### Formation energy, mean nearest-neighbour distance and density for a set of crystals of space group P2/m

The following table gathers calculated formation energy, mean nearest-neighbour distance and density for 9 crystals of space group P2/m. The calculations were performed in UPET at the PET-MAD-S 1.6 level. The mean atomic mass requires no calculation, being determined by the composition.

```
crystal     formation energy (eV/atom)  mean nearest-neighbour distance (Å)  mean atomic mass (u)  density (g/cm³)
ZnGaHgAs2                        0.117                                 2.67                    97             7.64
TaVRe2                          -0.252                                 2.65                   151            16.65
Ti8Si5Ge3                       -0.514                                 2.60                    46             5.12
InCdS2Cl                        -0.789                                 2.57                    65             4.52
NaLaZn4P4                       -0.750                                 2.53                    55             4.63
ZrHf5N6                         -1.925                                 2.25                    89            12.61
ZrHfTiRuN4                      -1.368                                 2.18                    59             9.22
LuScF6                          -4.266                                 2.13                    42             5.40
CaAl2C2                          0.083                                 2.09                    24             2.68
```

The mean nearest-neighbour distance is largest for ZnGaHgAs2, with 2.67 Å, and smallest for CaAl2C2, with 2.09 Å. In most cases, the crystal with the larger mean nearest-neighbour distance of a given pair is also the one with the higher mean atomic mass. The tendency does not hold for Ti8Si5Ge3 and ZrHf5N6. Although the mean nearest-neighbour distance of Ti8Si5Ge3 is larger (2.60 Å as against 2.25 Å), its mean atomic mass of 46 u is lower than the 89 u of ZrHf5N6. Although the mean nearest-neighbour distance of ZnGaHgAs2, 2.67 Å, is close to that of TaVRe2, 2.65 Å, their mean atomic masses differ markedly, at 97 u and 151 u.